We calculated the substitution energy, change in volume per atom, density of states near the Fermi level and distance to the site's neighbours of 9 gallium-doped crystals using PBEsol as implemented in VASP 6.6.1. The table below collects the values.

| crystal | crystal structure | defect | substitution energy (eV) | change in volume (%) | DOS within 0.4 eV of the Fermi level (states/eV per atom) | mean distance to neighbours (Å) |
|---|---|---|---|---|---|---|
| CaCuH3 | cubic perovskite | Ga-doped, cell of 40 atoms | 2.014 | 4.218 | 0.1 | 1.985 |
| PtSb2 | Pa-3 | Ga-doped, cell of 24 atoms | 2.134 | 1.684 | 0.3 | 2.765 |
| ZrCo2Si2 | I4/mmm | Ga-doped, cell of 25 atoms | 1.288 | 0.897 | 0.6 | 2.314 |
| Si4GeC3 | P-43m | Ga-doped, cell of 32 atoms | 0.930 | 0.624 | 0.2 | 2.143 |
| InAuSb2 | P3m1 | Ga-doped, cell of 36 atoms | -0.570 | 0.291 | 0.5 | 2.686 |
| Cd | hcp | Ga-doped, cell of 36 atoms | 0.315 | 0.030 | 0.3 | 3.118 |
| La5Sb3 | P6_3/mcm | Ga-doped, cell of 32 atoms | 1.889 | -0.326 | 1.1 | 3.316 |
| BiSb3 | R3m | Ga-doped, cell of 28 atoms | 0.253 | -1.406 | 0.3 | 2.972 |
| GeSn | R-3m | Ga-doped, cell of 28 atoms | 0.075 | -1.718 | 0.2 | 2.522 |

No crystal in the table exceeded the substitution energy of Ga-doped PtSb2, which came to 2.134 eV, and none fell below the -0.570 eV of Ga-doped InAuSb2. Where the substitution energy was higher, the change in volume per atom was usually larger too. A counterexample came from Ga-doped La5Sb3 and Ga-doped Si4GeC3: with 1.889 eV the substitution energy of Ga-doped La5Sb3 was higher than the 0.930 eV of Ga-doped Si4GeC3, but its change in volume per atom of -0.326 % was smaller than 0.624 %. Ga-doped BiSb3 and Ga-doped InAuSb2 likewise went against the trend. With 0.253 eV, Ga-doped BiSb3 had a higher substitution energy than Ga-doped InAuSb2 with -0.570 eV, while the change in volume per atom of Ga-doped BiSb3, -1.406 %, was smaller than that of Ga-doped InAuSb2, 0.291 %. All defects were treated as neutral. Their energies assumed that atoms were exchanged with the pure elements.